**Computed minimum optical phonon frequency, volume per atom and maximum zone-centre phonon frequency without LO shift of selected crystals of space group I4/mcm**

Using r2SCAN as implemented in the unnamed plane-wave code, the minimum optical phonon frequency, volume per atom and maximum zone-centre phonon frequency without LO shift of 12 crystals of space group I4/mcm were calculated. The results are shown below. Unlike the other columns, the mean atomic mass comes from the formula alone and not from the calculations.

| crystal | mean atomic mass (u) | min. optical phonon at Γ (cm⁻¹) | volume per atom (Å³) | max. phonon at Γ, no LO shift (cm⁻¹) |
|---|---|---|---|---|
| Al2Cu | 39.2 | 148 | 14.393 | 333 |
| KInTe2 | 102.3 | 52 | 35.203 | 187 |
| RbInS2 | 66.1 | 62 | 27.677 | 337 |
| CsInS2 | 78.0 | 44 | 30.678 | 331 |
| Ta2Si | 130.0 | 110 | 16.009 | 437 |
| MgSb2 | 89.3 | -46 | 25.471 | 256 |
| Mn2C | 40.6 | 124 | 9.418 | 406 |
| Na2Zn | 37.1 | 57 | 26.134 | 229 |
| CoSn2 | 98.8 | 99 | 18.012 | 226 |
| YAlO3 | 32.8 | -169 | 10.039 | 804 |
| Ti2Ni | 51.5 | 131 | 14.694 | 288 |
| SrHfO3 | 62.8 | -75 | 13.677 | 830 |

Among these crystals, SrHfO3 has the highest maximum zone-centre phonon frequency without LO shift, at 830 cm⁻¹, and KInTe2 the lowest, at 187 cm⁻¹. As a rule, though with some exceptions, the crystals with the larger volumes per atom have the lower maximum zone-centre phonon frequencies without LO shift. Not every pair follows the pattern. For CsInS2 and CoSn2, the volumes per atom are 30.678 Å³ and 18.012 Å³, so CsInS2 has the larger volume per atom, yet the maximum zone-centre phonon frequencies without LO shift are 331 cm⁻¹ and 226 cm⁻¹, and the maximum zone-centre phonon frequency without LO shift of CsInS2 is the higher one.

Negative entries in the phonon table are used to denote imaginary frequencies. Where such a frequency appears, the structure is not stable as given.